# Memo on band gap and formation energy of crystals of space group Amm2 that contain oxygen

The table below lists the band gap and formation energy of 9 crystals of space group Amm2 that contain oxygen, which I calculated with PBE in SIESTA 5.4.2. Unlike the calculated columns, the mean atomic mass needs nothing beyond the formula.

<table>
<tr><th>crystal</th><th>band gap (eV)</th><th>mean atomic mass (u)</th><th>formation energy (eV/atom)</th></tr>
<tr><td>CuAuO4</td><td>0.000</td><td>54</td><td>0.16</td></tr>
<tr><td>KScRu2O6</td><td>0.000</td><td>38</td><td>-1.58</td></tr>
<tr><td>ZrCo2WO8</td><td>0.159</td><td>43</td><td>-1.74</td></tr>
<tr><td>ZrFe2WO8</td><td>0.272</td><td>43</td><td>-1.96</td></tr>
<tr><td>Sr2TiPbO6</td><td>0.771</td><td>53</td><td>-2.39</td></tr>
<tr><td>Ba2TiSnO6</td><td>1.688</td><td>54</td><td>-2.70</td></tr>
<tr><td>Ba3ZrNbSnO9</td><td>0.000</td><td>57</td><td>-2.85</td></tr>
<tr><td>KScZr2O6</td><td>3.312</td><td>36</td><td>-3.10</td></tr>
<tr><td>Sr2ZrTiO6</td><td>2.290</td><td>41</td><td>-3.32</td></tr>
</table>

The data show an inverse link between band gap and formation energy, although some crystals may not follow it. An example against the trend: ZrFe2WO8 has a larger band gap than Ba3ZrNbSnO9, 0.272 eV compared with 0.000 eV, and still a higher formation energy, -1.96 eV/atom compared with -2.85 eV/atom.